# Crystals that contain antimony: band gaps

The workflow computed band gaps for 10 crystals that contain antimony. It used optB88-vdW as the method and CP2K as the program. The results are collected in the following table. The calculations start from structures that had already been relaxed with PBE+D3(BJ). Unlike the other values, the mean atomic mass requires no calculation. The formula determines it.

```
crystal      structure  mean atomic mass (u)  band gap (eV)
TaSbC2            P3m1                 81.68            0.0
NbSbTe4          P-6m2                120.84            0.0
B5SbN6             R32                 21.65            0.0
Cu2SbBr           P3m1                 82.19            0.0
Sb3AsTe3Se3        R3m                105.99            0.2
BiSbTe2Se          R3m                132.98            0.3
Sb2Te3            Pnma                125.26            0.3
GaB5Sb3N3           C2                 44.26            0.5
ScSb3Te3Se3        R3m                102.99            0.7
SbI3Cl8            P-1                 65.51            0.9
```

In this table, the band gap and the mean atomic mass show no clear relation. Some of the crystals listed exist only on paper. These calculations cannot show whether all of them can be made.